For 6 crystals that contain sodium we calculated the net spin moment per atom, bulk modulus and shear modulus with PBEsol, using the unnamed code. The results are collected in the table below.

```
crystal     structure  net moment per atom (μB)  bulk modulus (GPa)  shear modulus (GPa)
K4Na2MnCl8     I4/mmm                     0.333                  19                    8
K2Na4MnCl8     I4/mmm                     0.333                  20                   10
Na6MnCl8        Fm-3m                     0.333                  22                   13
Na4CuPdF8         P-1                     0.071                  40                   16
Na3CrF6         P-31c                     0.300                  39                   18
NaMnP          P4/nmm                     0.430                  50                   35
```

Broadly speaking, the bulk modulus follows the shear modulus: where one is higher, the other is usually higher. The comparison of Na3CrF6 with Na4CuPdF8 runs counter to this trend. Although Na3CrF6 has the higher shear modulus of the two (18 GPa against 16 GPa), its bulk modulus is lower (39 GPa against 40 GPa).

The highest bulk modulus in the table is that of NaMnP (50 GPa), and the lowest is that of K4Na2MnCl8 (19 GPa). The mean bulk modulus is 20 GPa for the 3 crystals that contain chlorine and 43 GPa for those that do not.